With PBE in the unnamed plane-wave code, the Debye temperature, volume per atom and estimated Vickers hardness were calculated for 13 crystals that contain aluminium, and the table collects the results. The column of mean atomic mass is derived from the formula rather than calculated.

```
crystal        structure  elastic Debye temperature (K)  mean atomic mass (u)  volume per atom (Å³)  estimated Vickers hardness (GPa)
AlGa2InSbAs3          Cm                            285                    78                26.565                               4.9
AlIn3As2P2           R3m                            290                    73                26.422                               4.7
AlInAs2            P-4m2                            292                    73                26.304                               4.8
Al3In3Sb2AsP3       Pmm2                            292                    70                26.728                               4.6
AlGa4InAs6          C222                            312                    73                24.565                               5.6
AlGa2As2P             Pm                            373                    58                22.661                               6.6
Al4SbAs2P           Pmm2                            377                    51                24.283                               5.8
Al4SbAsP2             Pm                            403                    46                23.661                               5.9
AlGa2AsP2           P3m1                            410                    51                21.768                               7.0
AlGaAsN             Pmm2                            426                    46                16.547                               7.5
Al2AsP             P-4m2                            448                    40                22.143                               6.5
AlIn2N3             P3m1                            453                    50                14.188                               9.5
AlGaPN            P222_1                            546                    35                15.528                               9.7
```

The Debye temperature of AlGaPN, 546 K, is the highest in the table, and that of AlGa2InSbAs3, 285 K, is the lowest. The Debye temperature and the volume per atom tend to move in opposite directions across the table.

The tendency does not hold for Al3In3Sb2AsP3 and AlIn3As2P2: the Debye temperature of Al3In3Sb2AsP3 is higher (292 K against 290 K), but its volume per atom, 26.728 Å³, is larger than that of AlIn3As2P2, 26.422 Å³. A mean Debye temperature of 475 K holds for the 3 crystals that contain nitrogen, and one of 348 K for the others.